# Calculated values of minimum direct gaps across crystals of space group Cmc2_1 that contain oxygen

For 8 crystals of space group Cmc2_1 that contain oxygen, we report the minimum direct gaps as obtained from calculations with SCAN, run in VASP 6.6.1. The geometries come from an earlier relaxation with PBE and were kept as they were for the present calculations. The mean atomic mass listed here follows from the formula and is therefore independent of the calculations.

| crystal | mean atomic mass (u) | minimum direct gap (eV) |
|---|---|---|
| Ti3N2O3 | 27 | 2.15 |
| Ti2N2O | 28 | 2.41 |
| ScTaO4 | 48 | 3.82 |
| TaAlO4 | 45 | 3.69 |
| TaGaO4 | 52 | 2.86 |
| TaTlO4 | 75 | 1.17 |
| LaTaO4 | 64 | 4.00 |
| Si2N2O | 20 | 5.38 |

There is no evident connection between the minimum direct gap and the mean atomic mass of the crystals listed here. Among the crystals listed, the largest minimum direct gap belongs to Si2N2O (5.38 eV) and the smallest minimum direct gap to TaTlO4 (1.17 eV).